Ionisation energy, electron affinity and minimum direct gap in a set of films that contain tin

For 10 films that contain tin the calculated ionisation energy, electron affinity and minimum direct gap are given below. The calculations used PBE and were run in GPAW 26.7.0. Before these calculations, all structures were relaxed with PBEsol.

<table>
<tr><th>crystal</th><th>crystal structure</th><th>film</th><th>ionisation energy (eV)</th><th>electron affinity (eV)</th><th>minimum direct gap (eV)</th></tr>
<tr><td>SnS2(110)</td><td>I-42d</td><td>6.1 Å</td><td>6.468</td><td>5.3</td><td>1.22</td></tr>
<tr><td>SnSiO4(100)</td><td>P-42_1m</td><td>6.7 Å</td><td>7.459</td><td>5.6</td><td>1.84</td></tr>
<tr><td>In2SiSnO7(010)</td><td>Cm</td><td>13.3 Å</td><td>6.773</td><td>4.8</td><td>1.99</td></tr>
<tr><td>Mg2SnO4(100)</td><td>Pbam</td><td>7.8 Å</td><td>6.505</td><td>4.7</td><td>1.94</td></tr>
<tr><td>Si2GeSnC2(010)</td><td>Cm</td><td>6.9 Å</td><td>4.695</td><td>4.4</td><td>0.47</td></tr>
<tr><td>SrSnS2(110)</td><td>–</td><td>8 Å, Sn at the surface</td><td>5.183</td><td>4.2</td><td>1.08</td></tr>
<tr><td>SiSn(110)</td><td>zinc blende</td><td>12.7 Å, H-capped</td><td>4.486</td><td>3.5</td><td>1.02</td></tr>
<tr><td>CdSnAsP(11-20)</td><td>R3m</td><td>8.5 Å</td><td>4.891</td><td>4.5</td><td>0.43</td></tr>
<tr><td>Li2CdGe2Sn(11-20)</td><td>R3m</td><td>4.5 Å</td><td>3.677</td><td>3.5</td><td>0.44</td></tr>
<tr><td>ZnSnP2(110)</td><td>I-42d</td><td>4.0 Å</td><td>5.326</td><td>4.1</td><td>1.49</td></tr>
</table>

- Broadly, a higher ionisation energy comes with a larger minimum direct gap in this table, although the pattern is not strict.
- For CdSnAsP(11-20) and SiSn(110) the order is different: CdSnAsP(11-20) has the higher ionisation energy (4.891 eV versus 4.486 eV), while its minimum direct gap (0.43 eV) is smaller than that of SiSn(110) (1.02 eV).
- Although SnS2(110) and Mg2SnO4(100) share nearly the same ionisation energy (6.468 eV, 6.505 eV), they differ clearly in minimum direct gap (1.22 eV, 1.94 eV).
- The largest minimum direct gap in the table belongs to In2SiSnO7(010) (1.99 eV), the smallest to CdSnAsP(11-20) (0.43 eV).